### Results for point defects in crystals that contain molybdenum: change in volume per atom and distance to the site's neighbours

Here are 9 point defects in crystals that contain molybdenum. For each one we give the change in volume per atom and distance to the site's neighbours, calculated with PET-OMat-S in UPET.

```
crystal      crystal structure                      defect  change in volume (%)  mean distance to neighbours (Å)
Mo                         bcc                    12.5% Fe                  −3.0                             2.71
HfMoN2                   P-6m2                     5.56% C                   0.3                             2.21
ZrTi3Mo4Si8                 C2  Nb-doped, cell of 32 atoms                   0.5                             2.84
Zr2Mo2SiC3              P6_3mc                    16.7% Al                   0.5                             2.83
Mo2C                      Pbcn                     12.5% B                   0.6                             2.15
Co4WMo3                  P-6m2                    6.25% Pt                   1.1                             2.71
W5Mo                      Cmmm                      20% Ta                   1.8                             2.80
ReMoTe2S2                 Imm2                      25% Sb                   2.1                             2.69
ZrMoN2                   P-6m2  Pb-doped, cell of 36 atoms                   2.4                             2.56
```

The change in volume per atom spans a range from −3.0 % for Mo with 12.5% Fe to 2.4 % for Pb-doped ZrMoN2. In this table, the change in volume per atom and the distance to the site's neighbours show no clear relation.